## Films with (110) faces that contain indium: surface energy and density of states near the Fermi level

The table below lists the surface energy and density of states near the Fermi level of 6 films with (110) faces that contain indium, calculated with r2SCAN in GPAW.

```
crystal,crystal structure,film,surface energy (J/m²),DOS within 0.2 eV of the Fermi level (states/eV per atom)
LiIn(110),CsCl type,4.7 Å,0.4,0.311
MgGaIn2(110),I-4m2,8.8 Å,0.6,0.434
Li2InNi(110),F-43m,10.8 Å,0.9,0.451
InNi(110),CsCl type,13.2 Å,1.0,0.529
ScInAu2(110),Heusler,9.5 Å,1.1,0.552
Cr2In(110),I4/mmm,10.6 Å,1.6,0.847
```

The highest density of states near the Fermi level in the table belongs to Cr2In(110), with 0.847 states/eV per atom. The lowest belongs to LiIn(110), with 0.311 states/eV per atom. Every crystal holds the same rank by surface energy as by density of states near the Fermi level.